Distance to the site's neighbours, substitution energy and change in volume per atom of tellurium-doped crystals

We calculated distance to the site's neighbours, substitution energy and change in volume per atom for 12 tellurium-doped crystals with SevenNet-l3i5. SevenNet was used for all runs. The results are listed below.

| crystal | crystal structure | defect | mean distance to neighbours (Å) | substitution energy (eV) | change in volume (%) |
|---|---|---|---|---|---|
| Cu2O | Pn-3m | Te-doped, cell of 24 atoms | 2.22 | 0.554 | 3.6 |
| Cu2ZnSnSe4 | I-4 | Te-doped, cell of 32 atoms | 2.90 | 1.546 | 2.9 |
| ZnSnP2 | P-4m2 | Te-doped, cell of 32 atoms | 2.78 | -0.130 | 2.4 |
| Ga2SbAs | Pmm2 | Te-doped, cell of 24 atoms | 2.74 | 0.142 | 2.3 |
| YSe | rock salt | Te-doped, cell of 32 atoms | 3.04 | 0.982 | 1.4 |
| Al6Sb2As3P | Cm | Te-doped, cell of 36 atoms | 2.74 | 0.278 | 1.3 |
| Al6Sb3AsP2 | Cm | Te-doped, cell of 48 atoms | 2.78 | 0.178 | 1.1 |
| GaCdSbSe | R3m | Te-doped, cell of 52 atoms | 2.81 | -0.314 | 0.3 |
| CuI | zinc blende | Te-doped, cell of 32 atoms | 2.51 | 0.405 | 0.2 |
| AlGa3InSb5 | R3m | Te-doped, cell of 30 atoms | 2.88 | -0.466 | 0.1 |
| AlGaSbAs | Pmm2 | Te-doped, −3% biaxial strain in the (001) plane, cell of 32 atoms | 2.71 | -0.359 | 0.0 |
| Ba2AgIO6 | Fm-3m | Te-doped, cell of 40 atoms | 1.97 | -1.934 | -0.7 |

For Te-doped Cu2O the change in volume per atom is 3.6 %, the largest value here. For Te-doped Ba2AgIO6 it is -0.7 %, the smallest value. Crystals with a higher substitution energy mostly have a larger change in volume per atom as well.

An exception: Te-doped CuI has a higher substitution energy than Te-doped ZnSnP2 (0.405 eV against -0.130 eV), yet its change in volume per atom of 0.2 % is smaller than the 2.4 % of Te-doped ZnSnP2. Another case is Te-doped Al6Sb2As3P compared with Te-doped Ga2SbAs. Te-doped Al6Sb2As3P has the higher substitution energy of the two, 0.278 eV, while Te-doped Ga2SbAs has 0.142 eV. However, the change in volume per atom of Te-doped Al6Sb2As3P is 1.3 %, which is smaller than the value for Te-doped Ga2SbAs, 2.3 %. The mean change in volume per atom is 2.2 % for crystals that contain copper, of which there are 3. For the rest it is 0.9 %. The defects are neutral. Their energies are for atoms exchanged with the pure elements.